# Comparing crystals that contain zirconium by mean nearest-neighbour distance, transverse speed of sound, density of states near the Fermi level and Young's modulus

This page gives calculated mean nearest-neighbour distance, transverse speed of sound, density of states near the Fermi level and Young's modulus for 8 crystals that contain zirconium. The calculations were done in VASP 6.6.1 at the PBEsol level.

| crystal | mean nearest-neighbour distance (Å) | transverse speed of sound (km/s) | DOS within 0.2 eV of the Fermi level (states/eV per atom) | Young's modulus (GPa) |
|---|---|---|---|---|
| ZrSiO (P4/nmm) | 2.23 | 4.6 | 0.19 | 298 |
| Zr3Al3Cu2Pd (P-62m) | 2.60 | 3.3 | 0.51 | 185 |
| ZrCr2 (cubic Laves) | 2.63 | 2.7 | 0.66 | 150 |
| Zr2TaC3 (I4/mmm) | 2.25 | 4.7 | 0.24 | 481 |
| ZrAl (P4/mmm) | 2.97 | 3.4 | 0.75 | 150 |
| ZrS (WC type) | 2.61 | 4.0 | 0.12 | 235 |
| ZrNiGe2 (P4/nmm) | 2.55 | 3.2 | 0.63 | 197 |
| ZrCuSn2 (P4/nmm) | 2.79 | 2.4 | 0.49 | 129 |

There is a rough trend that the transverse speed of sound is higher where the Young's modulus is higher. The trend breaks for ZrNiGe2 and ZrAl. ZrNiGe2 has a Young's modulus of 197 GPa and ZrAl one of 150 GPa, yet the transverse speed of sound is 3.2 km/s for ZrNiGe2 and 3.4 km/s for ZrAl, so lower for ZrNiGe2. The Young's modulus ranges from 129 GPa for ZrCuSn2 up to 481 GPa for Zr2TaC3.